Listed here are 11 point defects in crystals that contain ruthenium with their defect formation energy and maximum shift of a host atom. These are calculated values, obtained with PET-OMat-S in UPET 0.3.1, not measurements.

| crystal | crystal structure | defect | defect formation energy (eV) | max. shift of a host atom (Å) |
|---|---|---|---|---|
| ZrRu | CsCl type | Zr-on-Ru antisite, cell of 32 atoms | 1.2 | 0.053 |
| PtRu2 | Immm | Ru-on-Pt antisite, cell of 27 atoms | 0.2 | 0.042 |
| Al8Cu2PtRu | C222 | Pt-on-Cu antisite (next to 8 Al and 2 Ru), cell of 36 atoms | −1.3 | 0.128 |
| Ru | fcc | Ru interstitial, cell of 28 atoms | 7.1 | 1.055 |
| Al3NiRu | I4mm | Ru-on-Ni antisite, cell of 25 atoms | −0.3 | 0.064 |
| YRuBi | half-Heusler | Bi vacancy, cell of 23 atoms | 2.7 | 0.254 |
| AlRu3 | Fm-3m | Ru vacancy (next to 4 Al and 4 Ru), cell of 31 atoms | 0.7 | 0.172 |
| RuS2 | Pa-3 | Ru vacancy, cell of 23 atoms | 2.4 | 0.055 |
| RuReB4 | P-6m2 | B vacancy (site 2 of 2), cell of 23 atoms | 2.0 | 0.044 |
| NiRuSi | Pm | Si-on-Ru antisite (site 1 of 4), cell of 24 atoms | 0.4 | 0.303 |
| Pt3Ru5 | Pmm2 | Ru vacancy (site 4 of 5), cell of 31 atoms | 1.8 | 0.089 |

The defect formation energy does not follow the maximum shift of a host atom in any clear way across the crystals listed. The defect formation energy ranges from −1.3 eV for the Pt-on-Cu antisite in Al8Cu2PtRu to 7.1 eV for the Ru interstitial in Ru. For the 3 crystals that contain aluminium, the mean defect formation energy comes to −0.3 eV. The remaining crystals give a mean of 2.2 eV.

Only neutral defects are included. Their energies are given for exchange of atoms with the pure elements.